# Young's modulus, elastic constant C13 and elastic constant C33 for a set of crystals that contain gallium

The following table gathers 14 crystals that contain gallium, together with their Young's modulus, elastic constant C13 and elastic constant C33 as calculated at the PET-OMat-S level in UPET 0.3.1.

| crystal | Young's modulus (GPa) | C13 (GPa) | C33 (GPa) |
|---|---|---|---|
| GaInBiSb (R3m) | 42.0 | 20 | 66.6 |
| TiAl2GaSb4 (P-4m2) | 42.5 | 41 | 70.0 |
| BaZn2Ga2 (P4/nmm) | 62.9 | 31 | 69.3 |
| Al2GaIn2As5 (R3m) | 79.8 | 30 | 113.4 |
| Al2GaAs3 (P3m1) | 99.2 | 30 | 131.9 |
| Hf6Ga2Re (P-62m) | 106.2 | 101 | 128.2 |
| Ga3AsPN (P3m1) | 107.2 | 45 | 175.8 |
| MgMn6Al2GaAs3 (P-6m2) | 174.4 | 32 | 222.2 |
| AlGa4B3As4N4 (P3m1) | 184.7 | 44 | 298.3 |
| LaYGa4Rh6 (P6/mmm) | 186.1 | 99 | 282.1 |
| AlGaCu2Rh2Ru2 (P4mm) | 192.6 | 159 | 234.9 |
| Ga2InN3 (P-3m1) | 267.3 | 80 | 410.6 |
| YSc2GaN4 (I4/mmm) | 269.7 | 125 | 344.2 |
| GaAlN2 (P3m1) | 289.4 | 81 | 363.1 |

- Crystals with a higher elastic constant C33 tend to have a higher Young's modulus as well.
- Contrary to this tendency, AlGa4B3As4N4 has a higher elastic constant C33 than AlGaCu2Rh2Ru2 (298.3 GPa against 234.9 GPa), while its Young's modulus is lower (184.7 GPa against 192.6 GPa).
- The 5 crystals that contain nitrogen have a mean Young's modulus of 223.7 GPa, while the others average 109.5 GPa.